For 13 crystals that contain gallium, the band gap, refractive index and effective hole mass listed here were obtained from calculations with PBE, carried out in VASP. The values of mean atomic mass are taken from the formula of each crystal and were not calculated.

```
crystal     structure  band gap (eV)  long-wavelength refractive index  mean atomic mass (u)  hole mass (mₑ)
Al5GaP6          P3m1          1.556                             2.921                  32.5           0.335
Al2Ga3P5        I-4m2          1.569                             3.095                  41.8           0.260
Al3Ga3AsP5       Pmm2          1.423                             3.117                  43.3           0.272
Al3Ga2InP6         Cm          1.549                             3.063                  43.4           0.270
Al5GaAs3P3       Pmm2          1.262                             3.049                  43.5           0.261
TiTaGaO6       P4_2nm          1.786                             2.470                  43.8           1.904
GaInO3       P6_3/mmc          1.299                             2.158                  46.5           1.601
Al5GaAs5P        Pmm2          1.319                             3.152                  50.9           0.346
Y2GaInN4        I-4m2          1.386                             3.054                  52.3           0.822
LaGa2BiO6          R3          2.952                             2.376                  58.3           1.808
GaBiO3         I4/mcm          1.333                             2.784                  65.3           1.574
GaPSe4            I-4          1.480                             2.643                  69.4           0.745
Ga2CdSe4          I-4          1.329                             2.729                  81.1           0.314
```

The highest refractive index in the table belongs to Al5GaAs5P (3.152). The lowest is that of GaInO3 (2.158). As a rule, the refractive index and the effective hole mass move in opposite directions in this table, although individual crystals may depart from this. The tendency does not hold for Al5GaAs5P and Al5GaAs3P3. With a refractive index of 3.152, Al5GaAs5P lies above Al5GaAs3P3 at 3.049, yet the effective hole mass of Al5GaAs5P is larger, with 0.346 mₑ against 0.261 mₑ. A further exception is found in Y2GaInN4 and Ga2CdSe4: Y2GaInN4 has the higher refractive index (3.054 against 2.729), yet its effective hole mass (0.822 mₑ) is larger than that of Ga2CdSe4 (0.314 mₑ). Of the crystals listed, 4 contain oxygen. Their mean refractive index is 2.447, compared with 2.980 for the others.

It should be borne in mind that such calculations do not establish whether all these crystals can be made. Some of them are purely hypothetical.